VASP 6.6.1 calculations at the TASK level supplied the minimum direct gaps of the 12 crystals of three elements collected here. These calculations start from structures that had already been relaxed with r2SCAN. Mean atomic masses are fixed by the formula alone and are not outputs of the calculations.

| crystal | structure | minimum direct gap (eV) | mean atomic mass (u) |
|---|---|---|---|
| Ge3TeSe2 | C2/c | 0.29 | 83.9 |
| Ga2InSb3 | Imm2 | 0.46 | 103.3 |
| AlGa2Sb3 | P3m1 | 0.98 | 88.6 |
| ZnGeP2 | P-4m2 | 1.08 | 50.0 |
| Ga2InN3 | Imm2 | 1.60 | 49.4 |
| TaZn2N3 | C2/m | 1.72 | 59.0 |
| Al4PN3 | Pm | 1.85 | 22.6 |
| LiTaO2 | P6_3/mmc | 2.26 | 55.0 |
| ScInN2 | Pmmn | 2.88 | 46.9 |
| WTeO6 | R-3 | 3.16 | 50.9 |
| RbNbO3 | P4mm | 3.55 | 45.3 |
| RbZnF3 | cubic perovskite | 8.07 | 41.6 |

- Sorting the table by minimum direct gap reveals a broad trend: crystals with a larger minimum direct gap mostly have a lower mean atomic mass.
- LiTaO2 and Ga2InN3 do not fit the pattern. The minimum direct gap of LiTaO2, 2.26 eV, is larger than that of Ga2InN3, 1.60 eV, but its mean atomic mass is higher: 55.0 u versus 49.4 u.
- Of all the crystals listed, RbZnF3 has the largest minimum direct gap (8.07 eV) and Ge3TeSe2 the smallest minimum direct gap (0.29 eV).